Calculations with SevenNet-0 in SevenNet 0.13.0 give the elastic constant C11, elastic constant C12, volume per atom and elastic constant C33 of 10 crystals that contain iron, collected in the table.

```
crystal,C11 (GPa),C12 (GPa),volume per atom (Å³),C33 (GPa)
Nb2CrFe (P4/mmm),346,160.0,14.36,334.35
FeAsO3 (R3m),138,82.8,13.90,98.29
GaFeSb2O6 (R3),123,63.5,13.07,82.73
Fe2Co3Pt3 (R-3m),317,230.6,13.03,397.91
Fe2Co2NiPt (P4mm),162,173.9,12.13,203.24
Fe2Co3Cu3 (P4mm),206,162.4,11.42,171.05
Fe2Co3Ni3 (P-4m2),200,140.3,11.11,205.43
Mn3Fe3Ni2 (P4mm),306,237.4,10.82,340.79
FeCo2Ni (P4mm),264,78.7,10.81,267.63
LaAl2FeO6 (P4/mmm),329,182.8,10.45,319.28
```

The highest elastic constant C12 belongs to Mn3Fe3Ni2 (237.4 GPa), the lowest to GaFeSb2O6 (63.5 GPa). Crystals with a higher elastic constant C33 tend to have a higher elastic constant C12 as well. Compared with Fe2Co3Cu3, FeCo2Ni has a higher elastic constant C33, 267.63 GPa against 171.05 GPa, and nevertheless a lower elastic constant C12, 78.7 GPa against 162.4 GPa. The elastic constant C33 of Nb2CrFe, 334.35 GPa, is close to that of Mn3Fe3Ni2, 340.79 GPa. Their elastic constants C12, 160.0 GPa and 237.4 GPa, are not. Averaged over the 3 crystals that contain oxygen, the elastic constant C12 is 109.7 GPa. The remaining crystals average 169.0 GPa.